# Mean nearest-neighbour distance, minimum direct gap and formation energy computed for crystals that contain sulfur

For 15 crystals that contain sulfur, mean nearest-neighbour distance, minimum direct gap and formation energy were calculated with PBE using Quantum ESPRESSO 7.5. The results are given below.

```json
[
  {"crystal": "Cd2HgSeS2", "structure": "P3m1", "mean nearest-neighbour distance (Å)": 2.603, "minimum direct gap (eV)": 0.159, "formation energy (eV/atom)": -0.46},
  {"crystal": "KBS2", "structure": "R3m", "mean nearest-neighbour distance (Å)": 2.133, "minimum direct gap (eV)": 0.372, "formation energy (eV/atom)": -0.23},
  {"crystal": "Zn2Pb3Se2S3", "structure": "R3m", "mean nearest-neighbour distance (Å)": 2.626, "minimum direct gap (eV)": 0.400, "formation energy (eV/atom)": -0.47},
  {"crystal": "Cd3Se2S", "structure": "Imm2", "mean nearest-neighbour distance (Å)": 2.610, "minimum direct gap (eV)": 0.588, "formation energy (eV/atom)": -0.62},
  {"crystal": "Zn3TeSeS", "structure": "Cm", "mean nearest-neighbour distance (Å)": 2.435, "minimum direct gap (eV)": 0.971, "formation energy (eV/atom)": -0.63},
  {"crystal": "AlGaCu2S4", "structure": "I-4", "mean nearest-neighbour distance (Å)": 2.296, "minimum direct gap (eV)": 1.096, "formation energy (eV/atom)": -0.70},
  {"crystal": "NaNbS2", "structure": "P6_3/mmc", "mean nearest-neighbour distance (Å)": 2.589, "minimum direct gap (eV)": 1.361, "formation energy (eV/atom)": -1.25},
  {"crystal": "SrCuBiS3", "structure": "Cmcm", "mean nearest-neighbour distance (Å)": 2.570, "minimum direct gap (eV)": 1.541, "formation energy (eV/atom)": -0.91},
  {"crystal": "Mg2TeS", "structure": "P-4m2", "mean nearest-neighbour distance (Å)": 2.583, "minimum direct gap (eV)": 1.745, "formation energy (eV/atom)": -1.10},
  {"crystal": "BaSrSO", "structure": "P4/mmm", "mean nearest-neighbour distance (Å)": 2.891, "minimum direct gap (eV)": 1.841, "formation energy (eV/atom)": -2.18},
  {"crystal": "Ge2Se3S", "structure": "C2", "mean nearest-neighbour distance (Å)": 2.331, "minimum direct gap (eV)": 1.843, "formation energy (eV/atom)": -0.27},
  {"crystal": "Zn2Be2SeS3", "structure": "P3m1", "mean nearest-neighbour distance (Å)": 2.207, "minimum direct gap (eV)": 2.062, "formation energy (eV/atom)": -0.82},
  {"crystal": "TiSO5", "structure": "Pnma", "mean nearest-neighbour distance (Å)": 1.572, "minimum direct gap (eV)": 2.217, "formation energy (eV/atom)": -2.04},
  {"crystal": "ZrS2O6", "structure": "Pa-3", "mean nearest-neighbour distance (Å)": 1.613, "minimum direct gap (eV)": 3.457, "formation energy (eV/atom)": -1.88},
  {"crystal": "Mg4Al6SO12", "structure": "I-43m", "mean nearest-neighbour distance (Å)": 1.847, "minimum direct gap (eV)": 4.067, "formation energy (eV/atom)": -2.80}
]
```

The largest value of formation energy is found for KBS2, the smallest for Mg4Al6SO12. The two values are −0.23 eV/atom and −2.80 eV/atom. In general, where the formation energy is higher, the minimum direct gap is smaller. The tendency does not hold for Ge2Se3S compared with AlGaCu2S4. Although the formation energy of Ge2Se3S is higher (−0.27 eV/atom against −0.70 eV/atom), its minimum direct gap, 1.843 eV, is larger than the 1.096 eV of AlGaCu2S4. Another exception occurs for Zn2Be2SeS3 relative to NaNbS2. Formation energy: −0.82 eV/atom for Zn2Be2SeS3, −1.25 eV/atom for NaNbS2, so the formation energy of Zn2Be2SeS3 is higher. Minimum direct gap: 2.062 eV for Zn2Be2SeS3, 1.361 eV for NaNbS2, so the minimum direct gap of Zn2Be2SeS3 is larger. Averaged over the 4 crystals that contain oxygen, the formation energy is −2.23 eV/atom. Averaged over the rest, it is −0.68 eV/atom. Synthesizability is outside the scope of these calculations, and some of the crystals exist only on paper.